# Table of electron affinity, ionisation energy and band gap for films that contain yttrium

For 7 films that contain yttrium, the table shows the electron affinity, ionisation energy and band gap. These were obtained from PW91 calculations in SIESTA. The geometry of each crystal was relaxed beforehand, using PBEsol.

\begin{tabular}{lrrrrr}
\hline
crystal & crystal structure & film & electron affinity (eV) & ionisation energy (eV) & band gap (eV) \\
\hline
YNbO4(001) & P2/c & 5.3 Å & 3.0 & 7.1 & 4.08 \\
YAlO3(100) & Pnma & 10.7 Å & 2.6 & 6.3 & 3.63 \\
LaYO3(11-20) & P3m1 & 3.8 Å & 0.9 & 4.2 & 3.34 \\
Ba2YNbO6(110) & Fm-3m & 8.9 Å & 2.6 & 5.0 & 2.44 \\
Y2ScGaN4(010) & Cm & 6.5 Å & 1.5 & 2.9 & 1.40 \\
YSc2InN4(100) & I-4m2 & 6.9 Å & 2.6 & 3.5 & 0.88 \\
YSc4N5(110) & I4/mmm & 4.6 Å & 2.5 & 2.8 & 0.27 \\
\hline
\end{tabular}

At the top of the range in electron affinity stands YNbO4(001), with 3.0 eV. At the bottom stands LaYO3(11-20), with 0.9 eV. In most cases, a larger electron affinity goes with a higher ionisation energy. The tendency fails for YSc4N5(110) and LaYO3(11-20). Of the two, YSc4N5(110) has the larger electron affinity, with 2.5 eV against 0.9 eV. But the ionisation energy of YSc4N5(110) is lower: 2.8 eV against 4.2 eV.